Computed effective electron mass and minimum direct gap of crystals of three elements

All 12 crystals of three elements in the table were calculated in VASP with r2SCAN, and the effective electron mass and minimum direct gap given are the resulting values. For the structures, we used geometries relaxed with PBE+D3(BJ).

| crystal | electron mass (mₑ) | minimum direct gap (eV) |
|---|---|---|
| SiPbCl6 (P312) | 1.34 | 4.1 |
| P2TeO8 (C2/m) | 0.71 | 1.5 |
| MoTeSe (P-6m2) | 0.70 | 0.7 |
| MoSeS (P-3m1) | 0.62 | 1.7 |
| CaCdI4 (C2/m) | 0.60 | 2.9 |
| Cd3Pb5O8 (Imm2) | 0.48 | 1.7 |
| B6PN5 (Amm2) | 0.46 | 1.2 |
| ZrPtS4 (P2/m) | 0.45 | 1.0 |
| CdSnO2 (P2_1/m) | 0.41 | 1.2 |
| Bi3SbS6 (R3m) | 0.24 | 0.7 |
| BiSbS3 (P2_1/m) | 0.22 | 0.7 |
| In2TeSe (Cm) | 0.10 | 0.6 |

A larger minimum direct gap tends to go with a larger effective electron mass, although not in every case. One exception is B6PN5 against MoTeSe: B6PN5 has the larger minimum direct gap (1.2 eV against 0.7 eV), yet its effective electron mass is smaller, at 0.46 mₑ compared with 0.70 mₑ. In this set, In2TeSe has the smallest minimum direct gap, at 0.6 eV, and SiPbCl6 the largest minimum direct gap, at 4.1 eV.